Below are calculated values of the bulk modulus and density for 16 crystals that contain selenium. The method throughout was HSE06, run in the unnamed plane-wave code.

| crystal | structure | bulk modulus (GPa) | density (g/cm³) |
|---|---|---|---|
| Ga4Cu2P2SeS3 | C2 | 78.85 | 4.46 |
| Al3CuP2Se2 | P-4m2 | 77.92 | 3.57 |
| GaSe | rock salt | 66.46 | 6.03 |
| Zn3Be3TeSe5 | Cm | 65.53 | 4.92 |
| AlIn3Se4 | Pm-3m | 61.44 | 5.96 |
| Cd3PbSe4 | Pm-3m | 61.00 | 7.26 |
| Ga2CuAgSe4 | I-4 | 59.73 | 5.51 |
| Y2Se3 | P-3m1 | 59.37 | 5.14 |
| InSe | rock salt | 56.82 | 6.41 |
| Mg3Te2Se | Immm | 54.47 | 4.66 |
| Mg6Te5Se | C2/m | 52.28 | 4.75 |
| La2Se3 | P-3m1 | 51.87 | 5.65 |
| Mg2GaAgSe4 | I-42m | 51.26 | 4.37 |
| Mg2Cd3Se5 | I-4m2 | 49.59 | 4.65 |
| LiGa2AgSe4 | I-4 | 45.76 | 4.87 |
| Ca2GaAgSe4 | I-42m | 40.31 | 3.93 |

As far as this table goes, knowing the bulk modulus of a crystal tells one little about its density.